Computed band gap, density and volume per atom: crystals that contain oxygen

For 14 crystals that contain oxygen, the band gap, density and volume per atom were calculated with PBEsol. The calculations were run in VASP 6.6.1, and the results are collected in the table.

```
crystal             band gap (eV)  density (g/cm³)  volume per atom (Å³)
Zn2CuO3 (I4/mmm)              0.0             7.01                 9.573
Mg2TaO3 (P-3m1)               0.0             7.94                 9.670
YbYH2O4 (Pm)                  4.0             6.53                10.430
Ti3Zn2O8 (R-3m)               1.9             4.63                11.095
ZrTiV2O8 (C222)               0.0             4.38                11.669
LaV2PbO5 (P4/mmm)             0.0             7.82                12.456
Na2SO4 (Cmcm)                 5.1             2.70                12.471
ZrSnO4 (I4_1md)               2.2             6.05                12.527
Hf2GaAgO6 (P4/mmm)            0.0             8.05                12.999
Hf2SnPbO6 (P4/mmm)            2.0             9.38                13.791
Al2PbO4 (Ama2)                3.9             5.44                14.187
LaYO3 (Pnma)                  4.4             6.13                14.938
WMo2O9 (Cmmm)                 0.0             4.81                14.957
NaVSeO (Pmm2)                 0.0             3.71                18.892
```

- Between density and volume per atom, no clear connection can be made out for these crystals.
- Densities follow from two quantities: the mean atomic mass in u and the volume per atom in Å³. The first is divided by the second, and the quotient times 1.6605 is the density in g/cm³.
- The highest density in the table is found for Hf2SnPbO6 (9.38 g/cm³), the lowest for Na2SO4 (2.70 g/cm³).
- A mean density of 7.55 g/cm³ is found for the 3 crystals that contain lead, compared with 5.63 g/cm³ for the rest.